Point defects in crystals that contain silicon: computed gap between filled and empty levels and maximum atomic spin moment

The table below covers 9 point defects in crystals that contain silicon. Its columns give the gap between filled and empty levels and maximum atomic spin moment. None of these values was measured. They come from PBE calculations in GPAW.

| crystal | crystal structure | defect | gap between filled and empty levels (eV) | max. spin moment of an atom (μB) |
|---|---|---|---|---|
| Si4GeSnN8 | Pm | C-doped, cell of 28 atoms | 0.753 | 0.230 |
| SiO2 | R32 | Sb-doped, cell of 27 atoms | 0.725 | 0.195 |
| Si3GeO8 | Immm | Fe-doped, cell of 36 atoms | 0.573 | 1.584 |
| Mg2SiGeN4 | Pc | S-doped, cell of 32 atoms | 0.064 | 0.126 |
| MgSiO3 | R32 | Mg vacancy, cell of 39 atoms | 0.050 | 0.227 |
| Si2GeN4 | P2_1/m | S-doped, cell of 28 atoms | 0.029 | 0.116 |
| Si5GeN8 | R-3m | Sb-doped, cell of 56 atoms | 0.000 | 0.143 |
| Si3Ge3N8 | P-6 | N vacancy (next to 3 Ge), cell of 27 atoms | 0.000 | 0.082 |
| Si4SnC5 | I-4m2 | C vacancy (site 1 of 3), cell of 49 atoms | 0.000 | 0.123 |

C-doped Si4GeSnN8 (0.230 μB) and the Mg vacancy in MgSiO3 (0.227 μB) are nearly level in the maximum atomic spin moment. In the gap between filled and empty levels they are clearly apart, at 0.753 eV and 0.050 eV. In most cases a larger maximum atomic spin moment goes with a larger gap between filled and empty levels. Take Sb-doped Si5GeN8 and S-doped Si2GeN4. The maximum atomic spin moment of Sb-doped Si5GeN8 is larger, 0.143 μB against 0.116 μB. But its gap between filled and empty levels is smaller, 0.000 eV against 0.029 eV. The mean gap between filled and empty levels is 0.449 eV for the 3 crystals that contain oxygen. It is 0.141 eV for all the others.